## Calculated maximum atomic spin moment and formation energy of crystals that contain calcium

For 14 crystals that contain calcium, the maximum atomic spin moment and formation energy were calculated with PBE using VASP, and the results are collected in the following table.

```json
[
  {"crystal": "Ca3VBiO7", "structure": "I4mm", "max. spin moment of an atom (μB)": 0.9, "formation energy (eV/atom)": -2.197},
  {"crystal": "CaNiSb", "structure": "I4_1md", "max. spin moment of an atom (μB)": 0.0, "formation energy (eV/atom)": -0.639},
  {"crystal": "CaCoPdAs2", "structure": "I-4m2", "max. spin moment of an atom (μB)": 1.2, "formation energy (eV/atom)": -0.591},
  {"crystal": "Ca2Fe7P4", "structure": "Pmn2_1", "max. spin moment of an atom (μB)": 2.2, "formation energy (eV/atom)": -0.576},
  {"crystal": "Ca2MnGe3", "structure": "Pnnm", "max. spin moment of an atom (μB)": 3.5, "formation energy (eV/atom)": -0.418},
  {"crystal": "CaLiGa2Ni2", "structure": "Cmcm", "max. spin moment of an atom (μB)": 0.0, "formation energy (eV/atom)": -0.399},
  {"crystal": "CaAl8Fe4", "structure": "Fmm2", "max. spin moment of an atom (μB)": 1.5, "formation energy (eV/atom)": -0.353},
  {"crystal": "Ca3Mn4Si4", "structure": "I-43m", "max. spin moment of an atom (μB)": 1.9, "formation energy (eV/atom)": -0.342},
  {"crystal": "Ca2Ni7B3", "structure": "P6/mmm", "max. spin moment of an atom (μB)": 0.0, "formation energy (eV/atom)": -0.331},
  {"crystal": "CaGa9Ni2", "structure": "P6/mmm", "max. spin moment of an atom (μB)": 0.0, "formation energy (eV/atom)": -0.274},
  {"crystal": "CaFe4Sb12", "structure": "Im-3", "max. spin moment of an atom (μB)": 0.6, "formation energy (eV/atom)": -0.158},
  {"crystal": "Ca5Fe17Ge8", "structure": "Amm2", "max. spin moment of an atom (μB)": 2.4, "formation energy (eV/atom)": -0.139},
  {"crystal": "CaTiBePb2", "structure": "P4/nmm", "max. spin moment of an atom (μB)": 1.0, "formation energy (eV/atom)": 0.030},
  {"crystal": "CaFe6Bi2", "structure": "P3m1", "max. spin moment of an atom (μB)": 2.7, "formation energy (eV/atom)": 0.273}
]
```

The maximum atomic spin moment does not follow the formation energy in any evident way here. If the table is divided into the 4 crystals that contain nickel and the others, the mean maximum atomic spin moment of the two groups is 0.0 μB and 1.8 μB respectively.